## Volume per atom and density of crystals that contain germanium: calculated values

Listed below are 10 crystals that contain germanium together with their volume per atom and density. These quantities were computed with vdW-DF-cx, and the calculations were run in SIESTA 5.4.2. The mean atomic mass given in the table is not a result of the calculations. It follows directly from the chemical formula.

| crystal | volume per atom (Å³) | mean atomic mass (u) | density (g/cm³) |
|---|---|---|---|
| NiPt3Si2Ge2 (Pm) | 15.2 | 106 | 11.58 |
| NiPdPt2Ge4 (Pm) | 15.8 | 106 | 11.14 |
| TaNb3Si3Ge (Pm) | 16.3 | 77 | 7.87 |
| LaNi2Ge2 (I4/mmm) | 17.1 | 80 | 7.81 |
| TaV3Si3Ge (Pm) | 14.1 | 61 | 7.21 |
| LiTlGe (half-Heusler) | 23.0 | 95 | 6.84 |
| Mg2HfGeSe6 (R3) | 23.9 | 77 | 5.38 |
| Mg2GeSnSe6 (R3) | 24.3 | 71 | 4.89 |
| Mg2TiGeSe6 (R3) | 23.0 | 64 | 4.64 |
| BaMgGe (half-Heusler) | 32.3 | 78 | 4.02 |

The table shows a tendency for the density to decrease as the volume per atom increases, such that crystals with a larger volume per atom mostly have a lower density. A counterexample is provided by NiPdPt2Ge4 and TaV3Si3Ge. With a volume per atom of 15.8 Å³, NiPdPt2Ge4 exceeds the 14.1 Å³ of TaV3Si3Ge in this respect, yet its density is higher: 11.14 g/cm³, as opposed to 7.21 g/cm³ for TaV3Si3Ge. The mean atomic mass of NiPdPt2Ge4 is 106 u, whereas that of TaV3Si3Ge is 61 u. Because density is this mass divided by the volume per atom, the heavier atoms of NiPdPt2Ge4 make it the denser crystal even though its volume per atom is larger. Among the crystals in the table, NiPt3Si2Ge2 has the highest density, at 11.58 g/cm³, and BaMgGe has the lowest density, at 4.02 g/cm³. Among the crystals in the table, 3 contain nickel. Their mean density is 10.18 g/cm³, compared with 5.84 g/cm³ for the remainder.